The following table covers 7 films that contain zinc. It shows their calculated electron affinity, mean nearest-neighbour distance, band gap and surface energy, obtained with PBEsol in VASP.

| crystal | crystal structure | film | electron affinity (eV) | mean nearest-neighbour distance (Å) | band gap (eV) | surface energy (J/m²) |
|---|---|---|---|---|---|---|
| Zn3Se2S(100) | Cmc2_1 | 17.6 Å | 3.912 | 2.3506 | 1.89 | 0.38 |
| MgZnS2(11-20) | R3m | 7.8 Å | 3.409 | 2.3048 | 2.83 | 0.54 |
| MgZnO2(001) | I4_1/amd | 6.4 Å | 3.242 | 2.1041 | 1.28 | 0.86 |
| Mg2ZnO3(001) | I4/mmm | 19.0 Å | 2.316 | 2.1011 | 2.16 | 0.97 |
| Mg3Zn2O5(110) | I4/mmm | 4.2 Å | 3.061 | 2.1011 | 1.69 | 0.89 |
| ZnPbPN(11-20) | P3m1 | 3.8 Å | 4.910 | 2.0649 | 0.53 | 0.48 |
| ZnF2(001) | rutile | 7.8 Å | 4.043 | 1.9417 | 3.44 | 0.76 |

Sorting the rows by surface energy reveals a pattern. Crystals whose surface energy is higher tend to have an electron affinity that is smaller, though not in every case. ZnPbPN(11-20) and Zn3Se2S(100) go against this tendency. ZnPbPN(11-20) has the higher surface energy of the two (0.48 J/m² and 0.38 J/m²), but its electron affinity of 4.910 eV is larger than that of Zn3Se2S(100), which is 3.912 eV. The 4 crystals that contain magnesium have a mean electron affinity of 3.007 eV. For the rest, the mean is 4.288 eV. For the electron affinity, the two ends of the range are ZnPbPN(11-20) and Mg2ZnO3(001). ZnPbPN(11-20) sits at the top with 4.910 eV, and Mg2ZnO3(001) sits at the bottom with 2.316 eV.